The table below lists the minimum optical phonon frequency, Debye temperature and volume per atom of 9 crystals that contain gold, calculated with SevenNet-0 in SevenNet.

| crystal | min. optical phonon at Γ (cm⁻¹) | elastic Debye temperature (K) | volume per atom (Å³) |
|---|---|---|---|
| Co2Au (I4/mmm) | 82.24 | 263.49 | 13.5 |
| AgAu3Pd2 (C2/m) | 61.19 | 161.06 | 17.1 |
| BaAuSi2Ge (I4mm) | 47.84 | 162.95 | 22.0 |
| AgAuPt2 (Pmm2) | 44.69 | 179.61 | 16.7 |
| Rb2CuAuO2 (C2/m) | 42.87 | 155.45 | 26.0 |
| FeAuSe2 (R3m) | 38.90 | 139.83 | 23.5 |
| Cu2AuPd6Sn3 (Pmmm) | 27.01 | 185.43 | 16.3 |
| CuAuSn2 (Imm2) | 19.67 | 127.85 | 21.6 |
| Au2HgSiTe4 (I-42m) | 15.44 | 92.00 | 32.0 |

With 263.49 K, the Debye temperature of Co2Au is the highest in the table. That of Au2HgSiTe4, 92.00 K, is the lowest. For most pairs of crystals, the one with the larger volume per atom has the lower Debye temperature. Rb2CuAuO2 and CuAuSn2 run against this tendency. Rb2CuAuO2 has the larger volume per atom of the two (26.0 Å³ and 21.6 Å³), while its Debye temperature is higher (155.45 K and 127.85 K).